# Sheets that contain chlorine compared by ionisation energy, layer spacing, energy above the bulk and band gap

The table lists ionisation energy, layer spacing, energy above the bulk and band gap for 7 sheets that contain chlorine. All values were calculated with r2SCAN+rVV10 in VASP.

```
crystal	form	ionisation energy (eV)	layer spacing (Å)	energy above the bulk (J/m²)	band gap (eV)
CrClO	2 layers	6.43	7.72	0.25	1.5
Sc2CCl2	2 layers	6.14	8.87	0.25	1.1
CoCl2	3 layers	6.90	5.74	0.24	1.5
CrCl3	2 layers	7.38	5.76	0.23	2.4
CdCl2	2 layers	8.34	5.87	0.21	4.4
ZrNCl	2 layers	6.86	9.22	0.25	2.1
Mg3ICl5	2 layers	7.51	6.36	0.15	5.6
```

Of all the crystals here, CdCl2 has the highest ionisation energy. Its value is 8.34 eV. The lowest ionisation energy is that of Sc2CCl2, 6.14 eV. There is a tendency here. Crystals with a higher energy above the bulk mostly show a lower ionisation energy. CdCl2 goes against this. Its energy above the bulk is higher than that of Mg3ICl5, 0.21 J/m² against 0.15 J/m². Yet its ionisation energy is higher: 8.34 eV against 7.51 eV.